Computed effective electron masses for crystals of space group P3m1

This table covers 7 crystals of space group P3m1. Its columns give the effective electron masses, computed with PBE using CP2K. The structures were relaxed beforehand. That was done with PBEsol. Keep in mind that the mean atomic mass is not computed. It is fixed by the formula.

| crystal | electron mass (mₑ) | mean atomic mass (u) |
|---|---|---|
| YInN2 | 0.14 | 57.94 |
| InBN2 | 0.19 | 38.41 |
| GaBPN | 0.24 | 31.38 |
| GeSiC2 | 0.33 | 31.18 |
| GaAlN2 | 0.26 | 31.18 |
| Si4GeC5 | 0.34 | 24.50 |
| Al7GaN8 | 0.32 | 23.17 |

Si4GeC5 has the largest effective electron mass here, 0.34 mₑ. YInN2 has the smallest, 0.14 mₑ. Put the effective electron mass next to the mean atomic mass. Where the effective electron mass is larger, the mean atomic mass is mostly lower. Compare GeSiC2 with Al7GaN8. The effective electron mass is 0.33 mₑ for GeSiC2 and 0.32 mₑ for Al7GaN8. The mean atomic mass is 31.18 u for GeSiC2 and 23.17 u for Al7GaN8. So here the trend breaks, since the mean atomic mass of GeSiC2 is higher.